**Films that contain tin: calculated ionisation energy, minimum direct gap, surface energy and electron affinity**

Calculations with r2SCAN in VASP provide the ionisation energy, minimum direct gap, surface energy and electron affinity of the 11 films that contain tin compiled below.

| crystal | crystal structure | film | ionisation energy (eV) | minimum direct gap (eV) | surface energy (J/m²) | electron affinity (eV) |
|---|---|---|---|---|---|---|
| ThPdSn(110) | half-Heusler | 14.2 Å | 3.5 | 0.2 | 1.431 | 3.36 |
| YAuSn(110) | half-Heusler | 4.7 Å | 3.9 | 0.5 | 1.210 | 3.46 |
| BaSnS2(010) | P2_1/c | 18.7 Å | 4.0 | 2.3 | 0.250 | 1.84 |
| IrSnSe(100) | P2_1/c | 11.8 Å | 4.3 | 0.5 | 1.183 | 4.05 |
| SnTe(110) | rock salt | 9.1 Å | 4.6 | 0.7 | 0.207 | 3.90 |
| SnPbSe2(11-20) | R-3m | 4.3 Å | 4.8 | 1.6 | 0.173 | 3.31 |
| SnPb2Se3(100) | Immm | 4.3 Å | 4.9 | 1.8 | 0.190 | 3.25 |
| BeSnAs2(110) | I-42d | 4.0 Å | 5.4 | 1.4 | 0.682 | 4.34 |
| SnPbO3(110) | Cmcm | 9.3 Å | 5.6 | 2.1 | 0.913 | 3.47 |
| Cs2SnCl6(110) | Fm-3m | 11.0 Å | 7.4 | 3.2 | 0.121 | 4.22 |
| SnO2(100) | rutile | 4.8 Å | 8.4 | 2.5 | 1.467 | 6.07 |

Among the entries, the largest minimum direct gap belongs to Cs2SnCl6(110), at 3.2 eV, and the smallest to ThPdSn(110), at 0.2 eV. In most cases, the ionisation energy is higher where the minimum direct gap is larger. The tendency does not hold for BaSnS2(010) relative to BeSnAs2(110): with 2.3 eV against 1.4 eV, BaSnS2(010) has the larger minimum direct gap, but its ionisation energy of 4.0 eV is lower than that of BeSnAs2(110), 5.4 eV.